### Computed volume per atom, density of states near the Fermi level and formation energy of crystals of two elements

We calculated volume per atom, density of states near the Fermi level and formation energy for 8 crystals of two elements with optB88-vdW in SIESTA, and the results are collected in the table below.

```
crystal,structure,volume per atom (Å³),DOS within 0.2 eV of the Fermi level (states/eV per atom),formation energy (eV/atom)
ZnFe,CsCl type,12.28,1.046,0.09
CoSi2,fluorite,13.10,0.359,-0.36
Na2Li,I4/mcm,31.40,0.470,0.05
TiGe2,Fddd,16.58,0.379,-0.35
RhO2,rutile,10.69,0.663,-1.09
VRe,CsCl type,14.06,0.479,-0.38
ZnCu,CsCl type,12.90,0.244,-0.12
TiZn3,Cu3Au type,14.83,0.815,-0.22
```

Of all the crystals listed, Na2Li has the largest volume per atom (31.40 Å³) and RhO2 the smallest (10.69 Å³). There is no obvious pattern connecting volume per atom with density of states near the Fermi level in the table.